For 6 films that contain selenium we compute the electron affinity and band gap with PBEsol+D3(BJ), using SIESTA, and collect the results in the table below.

| crystal | crystal structure | film | electron affinity (eV) | band gap (eV) |
|---|---|---|---|---|
| Cd2TeSe(100) | Pmn2_1 | 8.9 Å | 3.896 | 1.757 |
| La3Ga3Se2O7(100) | – | 8 Å, Se at the surface | 4.874 | 0.943 |
| ZnCdSe2(11-20) | R3m | 6.2 Å | 3.720 | 1.851 |
| ZnSe(110) | zinc blende | 8.0 Å | 3.730 | 2.128 |
| Li2Se(111) | antifluorite | 3.4 Å | 0.967 | 3.366 |
| Zn3SeS2(100) | Imm2 | 9.6 Å | 3.558 | 2.461 |

A larger band gap tends to go with a smaller electron affinity in this table. Compare ZnSe(110) with ZnCdSe2(11-20). The band gap of ZnSe(110) is larger (2.128 eV against 1.851 eV), while its electron affinity is larger (3.730 eV against 3.720 eV). The electron affinity spans a range from 0.967 eV for Li2Se(111) to 4.874 eV for La3Ga3Se2O7(100).